## Minimum direct gaps for a set of crystals of space group R-3c

We calculated the minimum direct gaps of 6 crystals of space group R-3c with PBE0, using Quantum ESPRESSO 7.5. The results are given in the table. Structural relaxation had been done with PBEsol before these calculations. Mean atomic masses are taken from the formulas, not from the calculations.

```
crystal  minimum direct gap (eV)  mean atomic mass (u)
MgCO3                       8.42                    17
CaCO3                       8.03                    20
SrCO3                       7.55                    30
CdCO3                       6.42                    34
BaCO3                       6.90                    39
Cs6Br4O                     3.82                   103
```

In general, a higher mean atomic mass goes with a smaller minimum direct gap, with some exceptions. The tendency does not hold for BaCO3 and CdCO3. Although the mean atomic mass of BaCO3 is higher (39 u against 34 u), its minimum direct gap is larger (6.90 eV against 6.42 eV). The minimum direct gap ranges from 3.82 eV for Cs6Br4O to 8.42 eV for MgCO3.